## Table of formation energy, band gap on the k-point mesh and maximum atomic spin moment for crystals of space group Cmce

For 11 crystals of space group Cmce, we calculated the formation energy, band gap on the k-point mesh and maximum atomic spin moment with PBE+U, running VASP. Here is what came out. Gaps under 0.1 eV are given as zero. Not every crystal in this list is known to be makeable, and calculations like these cannot tell us. Some exist only on paper.

| crystal | formation energy (eV/atom) | gap on the k-point mesh (eV) | max. spin moment of an atom (μB) |
|---|---|---|---|
| Gd2GaCu2 | −0.338 | 0.0 | 7.03 |
| EuY4Si2Ge2 | −0.729 | 0.0 | 6.71 |
| Sr2Tl2CoO6 | −1.871 | 0.0 | 2.39 |
| Ba2Fe2NiO6 | −1.979 | 0.0 | 4.09 |
| Sr4Co2O7 | −2.451 | 0.9 | 1.95 |
| KBaVO3 | −2.470 | 1.6 | 1.80 |
| RbBaVO3 | −2.455 | 1.6 | 1.81 |
| FeNi2As2O8 | −1.594 | 1.9 | 3.75 |
| Sr4Mn2O7 | −2.755 | 2.2 | 3.79 |
| KBaFeO3 | −2.221 | 3.2 | 4.10 |
| Sr2NiF6 | −3.553 | 4.1 | 1.84 |

At the top end of the formation energy column is Gd2GaCu2 (−0.338 eV/atom), and at the bottom end is Sr2NiF6 (−3.553 eV/atom). On the whole, the formation energy follows the maximum atomic spin moment upward, although some crystals may not fit the trend. A case that breaks the pattern is Sr4Mn2O7 next to Sr4Co2O7. Its maximum atomic spin moment is larger, 3.79 μB compared with 1.95 μB, and still its formation energy is lower, −2.755 eV/atom compared with −2.451 eV/atom.